Table of mean nearest-neighbour distance, work function and density of states near the Fermi level for films that contain bismuth

Calculated mean nearest-neighbour distance, work function and density of states near the Fermi level of 18 films that contain bismuth. Method PBEsol, program VASP 6.6.1.

| crystal | crystal structure | film | mean nearest-neighbour distance (Å) | work function (eV) | DOS within 0.2 eV of the Fermi level (states/eV per atom) |
|---|---|---|---|---|---|
| ScBi(001) | rock salt | 14.9 Å | 2.929 | 4.20 | 0.20 |
| La2BiO2(101) | I4/mmm | 7.7 Å | 2.463 | 2.16 | 0.34 |
| Al2BiSb(110) | – | 8 Å, Bi at the surface | 2.790 | 4.51 | 0.35 |
| MgBi(11-20) | WC type | 7.3 Å | 3.047 | 3.97 | 0.39 |
| LiBi2(010) | Cmcm | 15.3 Å | 3.128 | 3.90 | 0.44 |
| Ga5Bi2Sb3(100) | – | 14 Å, Bi at the surface | 2.822 | 4.19 | 0.44 |
| Ni3Sn2Bi2(001) | C2/m | 10.5 Å | 2.557 | 4.24 | 0.51 |
| NiPdBi2(11-20) | P-3m1 | 4.2 Å | 2.580 | 3.87 | 0.53 |
| InBi(10-10) | NiAs type | 14.4 Å | 3.111 | 4.28 | 0.56 |
| AuBiSb(111) | – | 8 Å, Sb at the surface | 2.999 | 4.55 | 0.58 |
| InNi2Bi(100) | Pmn2_1 | 8.1 Å | 2.555 | 4.33 | 0.66 |
| LaFe2BiP(101) | – | 7 Å, Bi at the surface | 2.418 | 4.34 | 0.66 |
| Ba2Bi(100) | I4/mmm | 10.4 Å | 3.506 | 2.16 | 0.72 |
| Os3Bi2Sb4(100) | – | 9 Å, Bi at the surface | 2.592 | 4.39 | 0.72 |
| MnGaFeBi(100) | Pmn2_1 | 6.2 Å | 2.532 | 4.29 | 0.73 |
| Ni2AuBi(110) | Heusler | 8.9 Å | 2.612 | 4.53 | 0.80 |
| NaYBi(100) | I4/mmm | 9.6 Å | 3.134 | 3.33 | 0.82 |
| La2Bi(100) | I4/mmm | 9.3 Å | 3.268 | 2.93 | 1.39 |

Density of states near the Fermi level ranges from 0.20 states/eV per atom for ScBi(001) to 1.39 states/eV per atom for La2Bi(100). In this table, mean nearest-neighbour distance does not follow density of states near the Fermi level in any clear way. For the 3 crystals that contain lanthanum, the mean density of states near the Fermi level is 0.80 states/eV per atom, compared with 0.56 states/eV per atom for the rest.